Volume per atom and net spin moment per atom of crystals that contain titanium

These are calculated values, not measured ones: volume per atom and net spin moment per atom for 11 crystals that contain titanium, computed with PBE using VASP 6.6.1. The mean atomic mass column needs no calculation, since it is fixed by the formula.

```
crystal,mean atomic mass (u),volume per atom (Å³),net moment per atom (μB)
TiVGe (Pnma),57,15.2,0.000
TiCrCN (Pmmm),31,9.4,0.000
Zr2TiAl (R-3m),64,19.9,0.000
TiNiGe (Pnma),60,14.0,0.000
Hf2TiNbO8 (C2/m),52,12.1,0.082
TiAl2Co2W (P-4m2),67,13.4,0.107
TiInH2O4 (Pm),29,9.7,0.119
TiAlCoPt (Pmmm),82,14.1,0.229
Ti2MnGaSi3 (Cmcm),44,14.4,0.235
TiCr2Ga6 (C222),63,15.9,0.575
EuTiO3 (cubic perovskite),50,12.1,1.372
```

There is no clear trend between the mean atomic mass and the net spin moment per atom here. A close match in mean atomic mass does not mean a close net spin moment per atom. Zr2TiAl and TiCr2Ga6 have 64 u and 63 u, but 0.000 μB and 0.575 μB. For the 3 crystals that contain oxygen, the mean net spin moment per atom comes to 0.524 μB, compared with 0.143 μB for all other entries. These results do not establish that all the crystals can be made, and some of them have only been described on paper.